# Crystals of space group Cm: mean nearest-neighbour distance and Young's modulus

Here are mean nearest-neighbour distance and Young's modulus for 11 crystals of space group Cm. All values come from PET-MAD-S 1.6 calculations run in UPET 0.3.1.

| crystal | mean nearest-neighbour distance (Å) | Young's modulus (GPa) |
|---|---|---|
| In8Ag6BiSb | 2.86 | 17.94 |
| Al3Ga3As2P4 | 2.38 | 112.35 |
| Zn3Cd2SeS4 | 2.39 | 66.10 |
| Rb2Na2Se3S3 | 2.61 | 26.05 |
| YGaN2 | 2.01 | 131.89 |
| Zr2NbSiN2 | 2.13 | 118.27 |
| HfSi3Ge2C2 | 2.06 | 181.89 |
| Zn3Cd2PbSe6 | 2.53 | 46.50 |
| Zr5HfN6 | 2.27 | 408.80 |
| AlGa4InAs2P4 | 2.39 | 106.79 |
| Ga6SbN5 | 1.97 | 158.88 |

The Young's modulus of Zr5HfN6 is highest in the table at 408.80 GPa, while that of In8Ag6BiSb is lowest at 17.94 GPa. Roughly speaking, Young's modulus runs against mean nearest-neighbour distance: a larger mean nearest-neighbour distance mostly goes with a lower Young's modulus. Compare Zr5HfN6 with YGaN2: mean nearest-neighbour distance is 2.27 Å and 2.01 Å, Young's modulus is 408.80 GPa and 131.89 GPa. So Zr5HfN6 has the larger mean nearest-neighbour distance but the higher Young's modulus. If we group the 4 crystals that contain nitrogen on their own, their Young's modulus averages 204.46 GPa. The others average 79.66 GPa.